The table below gives the Young's modulus, elastic constant C33 and elastic constant C12 of 15 crystals that contain indium, calculated with SevenNet-l3i5+D3(BJ) in SevenNet 0.13.0. Whether every crystal here can be made is beyond what these calculations show. Some of them exist only on paper.

| crystal | Young's modulus (GPa) | C33 (GPa) | C12 (GPa) |
|---|---|---|---|
| GaInTe2 (P-6m2) | 27.9 | 31.3 | 26 |
| InBN2 (P-4m2) | 255.0 | 359.2 | 34 |
| GaInSe2 (P6_3mc) | 32.4 | 42.0 | 35 |
| AgInTe2 (I-42d) | 26.5 | 47.2 | 35 |
| Al4In4Sb4AsP3 (R3m) | 61.6 | 105.9 | 37 |
| GaInAs2 (P3m1) | 63.7 | 96.3 | 38 |
| Ga3In2SbAs4 (R3m) | 58.0 | 96.2 | 39 |
| Al4In4Sb4As3P (R3m) | 55.2 | 100.4 | 40 |
| AlInCu2Te4 (I-4) | 51.4 | 66.2 | 48 |
| InCu2BSe4 (I-4) | 57.6 | 89.6 | 62 |
| AlIn3N4 (P3m1) | 151.4 | 253.7 | 112 |
| YSc2In2N5 (R3m) | 257.0 | 321.7 | 119 |
| Al2GaInN4 (P-42m) | 225.2 | 236.6 | 138 |
| ScGa2InO6 (P-3m1) | 198.4 | 265.6 | 143 |
| Y2AlGa3In2O12 (R3) | 180.8 | 221.4 | 157 |

Of all entries, GaInTe2 shows the lowest elastic constant C33, 31.3 GPa, while InBN2 shows the highest, 359.2 GPa. As a rule, the Young's modulus is higher where the elastic constant C33 is higher, though the trend is not strict.

One exception is Al4In4Sb4As3P. Its elastic constant C33 of 100.4 GPa is higher than the 96.2 GPa of Ga3In2SbAs4, but its Young's modulus, 55.2 GPa, is lower than that of Ga3In2SbAs4, 58.0 GPa. On average, the elastic constant C33 is 292.8 GPa for the 4 crystals that contain nitrogen, and 105.6 GPa for the rest.